Below are density and bulk modulus for 14 crystals that contain selenium. Every value is a calculated result. The calculations used PBEsol and were run in VASP.

```
crystal         structure  density (g/cm³)  bulk modulus (GPa)
Fe2SeS3                Pm             5.77               161.7
La2SeO2             P-3m1             6.42               100.9
AlAgSe2             I-42d             5.05                62.1
Zn4TeSe3             Amm2             5.47                60.8
Sn6SeS5             P-3m1             5.48                60.7
ZnBe3Cd2Te3Se3       P31m             5.40                57.4
ZnCdSe2              P3m1             5.52                56.6
ZnCd2HgSe3S            Pm             6.08                56.4
MgZnSe2             P-4m2             4.24                55.6
Ca4Se3S             Pm-3m             3.62                54.1
CaPb3Se4            Pm-3m             7.30                53.8
BeCd2Te2Se          I-4m2             5.63                50.5
Tl2BiSbSe4           C2/m             7.79                43.6
Ba2Se3S                P1             4.84                36.5
```

Of all crystals in the table, Tl2BiSbSe4 has the highest density, with 7.79 g/cm³. Ca4Se3S has the lowest, with 3.62 g/cm³. Knowing the bulk modulus of a crystal in this table says little about its density. Compare Ca4Se3S with CaPb3Se4. Their bulk modulus values, 54.1 GPa and 53.8 GPa, are nearly the same. Their density values, 3.62 g/cm³ and 7.30 g/cm³, are clearly different.